Computed band gap, volume per atom and density of crystals that contain oxygen

Let's start with the table. It holds the band gap, volume per atom and density of 9 crystals that contain oxygen, all computed with r2SCAN+D3(BJ)-ATM in the unnamed code.

| crystal | structure | band gap (eV) | volume per atom (Å³) | density (g/cm³) |
|---|---|---|---|---|
| Li3Al2GaO6 | C2/m | 6.2 | 8.2 | 4.06 |
| KNaNb2O6 | R3m | 2.7 | 12.6 | 4.52 |
| LaCuO2 | P6_3/mmc | 2.8 | 18.0 | 5.42 |
| Y2O3 | P-3m1 | 4.7 | 13.4 | 5.58 |
| LaNbO4 | I4_1/a | 4.7 | 14.0 | 5.83 |
| NbGaO4 | P2/c | 3.6 | 10.5 | 5.95 |
| InCuO2 | P3m1 | 0.0 | 13.6 | 6.40 |
| HfSiO4 | Cmmm | 2.4 | 10.1 | 7.42 |
| YbO | rock salt | 0.0 | 13.5 | 11.67 |

The density is highest for YbO (11.67 g/cm³) and lowest for Li3Al2GaO6 (4.06 g/cm³). In general, a higher density comes with a smaller band gap in this table, with some exceptions. LaNbO4 and KNaNb2O6 go against the trend. LaNbO4 has the higher density of the two (5.83 g/cm³ versus 4.52 g/cm³), but its band gap of 4.7 eV is larger than the 2.7 eV we get for KNaNb2O6.